We computed the density, formation energy and lattice parameter c of 10 crystals of space group P-31m at the vdW-DF-cx level in SIESTA 5.4.2, and the table gathers the values.

| crystal | density (g/cm³) | formation energy (eV/atom) | c (Å) |
|---|---|---|---|
| ScVF6 | 2.978 | −3.34 | 5.49 |
| VMoCl6 | 3.156 | −1.27 | 5.76 |
| ScVBr6 | 4.136 | −1.67 | 6.30 |
| VMoBr6 | 4.733 | −1.02 | 5.99 |
| VMoI6 | 5.540 | −0.74 | 6.39 |
| InSiTe3 | 5.686 | −0.22 | 7.04 |
| Zr10AlSi6Sn | 6.041 | −0.74 | 5.67 |
| Zr10AlIn6Sn | 7.407 | −0.36 | 5.89 |
| Zr10AlCd6Sn | 7.500 | −0.14 | 5.82 |
| Zr10AlSnPb6 | 9.493 | −0.41 | 5.95 |

Crystals with a higher density mostly show a higher formation energy too, although not every pair need follow this. One exception is given by Zr10AlSnPb6 and InSiTe3: the density is higher for Zr10AlSnPb6 (9.493 g/cm³) than for InSiTe3 (5.686 g/cm³), while the formation energy is lower for Zr10AlSnPb6 (−0.41 eV/atom) than for InSiTe3 (−0.22 eV/atom). The density ranges from 2.978 g/cm³ for ScVF6 to 9.493 g/cm³ for Zr10AlSnPb6.